### Elastic constant C44 and elastic constant C11 across crystals of space group R-3m

Here we give the elastic constant C44 and elastic constant C11 for 13 crystals of space group R-3m. These are calculated values, obtained with PET-OMAD-S+D3(BJ) in UPET. Keep in mind that the mean atomic mass is taken from the formula and is not an output of the calculations.

```
crystal,C44 (GPa),mean atomic mass (u),C11 (GPa)
ScAl2GaN4,150.3,28.1,499.73
YScAl2N4,131.9,30.5,424.90
GaAlN2,136.2,31.2,555.82
Sc6GaN7,127.2,31.3,437.02
ScGaN2,87.0,35.7,435.52
ZnGeN2,65.1,41.5,477.84
Y3Sc2N5,146.9,42.7,354.14
Sc3In2N5,117.1,43.5,390.65
Y2Al3In3N8,109.6,44.7,344.78
ScInN2,94.3,46.9,391.11
YInN2,83.8,57.9,329.01
LaOF,73.3,58.0,262.60
Sb2Se3,38.2,96.1,82.92
```

GaAlN2 has the highest elastic constant C11 in the set, at 555.82 GPa, while the lowest elastic constant C11 belongs to Sb2Se3, at 82.92 GPa. Crystals with a higher elastic constant C11 tend to have a lower mean atomic mass, though not without exceptions. The rule does not hold for every pair. Although ZnGeN2 has the higher elastic constant C11 (477.84 GPa, compared with 424.90 GPa for YScAl2N4), its mean atomic mass of 41.5 u is higher than the 30.5 u of YScAl2N4. If we split the table into crystals that contain gallium and those that do not, the 4 in the first group have a mean elastic constant C11 of 482.02 GPa and the rest a mean of 339.77 GPa.